Data set of crystals of two elements with Young's modulus, bulk modulus and band gap

Listed below are the Young's modulus, bulk modulus and band gap of 15 crystals of two elements, as calculated with r2SCAN+D3(BJ) in GPAW. Unlike the other columns, the mean atomic mass was not calculated but taken from the formula.

```
crystal            Young's modulus (GPa)  mean atomic mass (u)  bulk modulus (GPa)  band gap (eV)
SnCl4 (P-43m)                      12.49                 52.10                7.51           3.43
HSe (P4_12_12)                     13.84                 39.99               11.19           2.70
HS (P4_12_12)                      11.06                 16.53               11.66           3.84
AuI (P4_2/ncm)                     19.28                161.94               16.55           1.65
AuCl (P4_2/ncm)                    17.05                116.21               20.92           2.10
ZnCl2 (P4_2/nmc)                   28.42                 45.43               21.71           4.51
HgS (Pnma)                         29.25                116.33               24.52           1.81
Li3In (Fm-3m)                      41.71                 33.91               27.24           0.00
ZrTe2 (CdI2 type)                  50.37                115.47               27.62           0.00
InS (R-3m)                         43.26                 73.44               31.13           1.17
PtS2 (CdI2 type)                   90.94                 86.40               50.78           0.71
AsP (R3m)                         110.49                 52.95               55.93           0.00
TiSe2 (Pa-3)                      104.56                 68.60               96.49           0.00
TiS2 (Pa-3)                       121.57                 37.33              116.12           0.00
BP (zinc blende)                  395.57                 20.89              173.37           1.40
```

Across the table, a higher bulk modulus is mostly found in crystals whose Young's modulus is higher. For SnCl4 and HS the tendency is reversed: Young's modulus 12.49 GPa against 11.06 GPa, bulk modulus 7.51 GPa against 11.66 GPa, so SnCl4 has the higher Young's modulus but the lower bulk modulus. At the top end of the Young's modulus range stands BP with 395.57 GPa. The bottom end is HS with 11.06 GPa.